**Values of band gap, density of states near the Fermi level, Fermi velocity and density in crystals of space group R3m**

For 6 crystals of space group R3m, the band gap, density of states near the Fermi level, Fermi velocity and density given below were calculated with r2SCAN+D3(BJ) using VASP 6.6.1.

| crystal | band gap (eV) | DOS within 0.2 eV of the Fermi level (states/eV per atom) | mean Fermi velocity (×10⁵ m/s) | density (g/cm³) |
|---|---|---|---|---|
| ReSeS | 0.00 | 0.9 | 2.56 | 8.82 |
| TaSe2 | 0.00 | 0.7 | 2.78 | 8.49 |
| HgSbAs | 0.00 | 0.2 | 5.96 | 7.56 |
| NbSe2 | 0.00 | 0.9 | 2.36 | 6.32 |
| SnTeS | 0.00 | 0.6 | 6.06 | 5.78 |
| InBAsP | 0.00 | 0.2 | 7.84 | 5.32 |

ReSeS shows the highest density in the table (8.82 g/cm³), while InBAsP shows the lowest density (5.32 g/cm³). As the Fermi velocity increases, the density tends to decrease. Take TaSe2 and NbSe2. The Fermi velocity of TaSe2 is higher, 2.78 ×10⁵ m/s against 2.36 ×10⁵ m/s, but its density, 8.49 g/cm³, is higher than that of NbSe2, 6.32 g/cm³. The mean density is 7.88 g/cm³ for the 3 crystals that contain selenium and 6.22 g/cm³ for all other crystals in the table.